**Calculated defect formation energy and maximum shift of a host atom of indium interstitials**

7 indium interstitials are listed below with their defect formation energy and maximum shift of a host atom. All values were calculated with PET-OMAD-S in UPET.

| crystal | crystal structure | defect | defect formation energy (eV) | max. shift of a host atom (Å) |
|---|---|---|---|---|
| Al2InSb3 | P3m1 | In interstitial, cell of 37 atoms | 1.22 | 0.227 |
| GaIn3O6 | R3 | In interstitial, cell of 41 atoms | 5.09 | 0.675 |
| Hf2InN | P6_3/mmc | In interstitial, cell of 33 atoms | 4.72 | 0.932 |
| GaInAs2 | R3m | In interstitial, cell of 29 atoms | 2.41 | 1.610 |
| GaInAsP | R3m | In interstitial, cell of 29 atoms | 1.99 | 2.448 |
| Mg5In | P-62m | In interstitial, cell of 37 atoms | 2.07 | 2.548 |
| GaInCu2Te4 | I-4 | In interstitial, cell of 33 atoms | 1.23 | 2.666 |

Range of the defect formation energy: from 1.22 eV for the In interstitial in Al2InSb3 to 5.09 eV for the In interstitial in GaIn3O6. Sorting by the defect formation energy gives no recognizable order in the maximum shift of a host atom. Neutral defects only. The reference for exchanged atoms is the pure elements.